### Fermi velocity and formation energy for a set of crystals that contain tantalum

Below are Fermi velocity and formation energy for 7 crystals that contain tantalum. These are calculated values, obtained with LDA in VASP 6.6.1. The mean atomic mass is not a calculated result. It follows from the formula.

```
crystal         mean Fermi velocity (×10⁵ m/s)  formation energy (eV/atom)  mean atomic mass (u)
TaNbGe (P3m1)                             4.69                       0.007                   115
TaWMo (Fmm2)                              8.14                      -0.087                   154
TaVC2 (P-6m2)                             4.54                      -0.344                    64
TaVC (P3m1)                               2.56                      -0.520                    81
TiTaN2 (P-6m2)                            3.94                      -1.820                    64
ZrTaN2 (P-6m2)                            4.62                      -1.820                    75
HfTaN2 (P-6m2)                            5.04                      -1.825                    97
```

The mean atomic mass and the Fermi velocity tend to increase together in this table. The tendency does not hold for TaVC and TaVC2. Here TaVC has the higher mean atomic mass, 81 u against 64 u, but a lower Fermi velocity, 2.56 ×10⁵ m/s against 4.54 ×10⁵ m/s. Down the group, with only one element changed, the Fermi velocity rises steadily: TiTaN2 3.94 ×10⁵ m/s, ZrTaN2 4.62 ×10⁵ m/s, HfTaN2 5.04 ×10⁵ m/s. For TaWMo the Fermi velocity is 8.14 ×10⁵ m/s, the highest value here. For TaVC it is 2.56 ×10⁵ m/s, the lowest value.